Listed here are 6 crystals of space group Pc together with their lattice parameter c, volume per atom and formation energy, each value having been calculated at the PET-MAD-S 1.6+D3(BJ) level in UPET.

\begin{tabular}{lrrr}
\hline
crystal & c (Å) & volume per atom (Å³) & formation energy (eV/atom) \\
\hline
Mg2SiGeN4 & 5.3632 & 11.05 & -1.134 \\
TaNbP2 & 6.1234 & 15.58 & -1.104 \\
Zn2SiGeN4 & 5.3142 & 10.69 & -0.729 \\
Mg2GeSnN4 & 5.6784 & 12.73 & -0.684 \\
Sn2Se3S & 6.5530 & 25.30 & -0.473 \\
Ga2CuAgTe3Se & 8.4179 & 27.25 & -0.333 \\
\hline
\end{tabular}

The lattice parameter c ranges from 5.3142 Å for Zn2SiGeN4 to 8.4179 Å for Ga2CuAgTe3Se. Sorting the table by lattice parameter c or by volume per atom gives the same order without exception. Those 3 crystals in the table that contain germanium average 5.4519 Å in lattice parameter c, while the others average 7.0314 Å.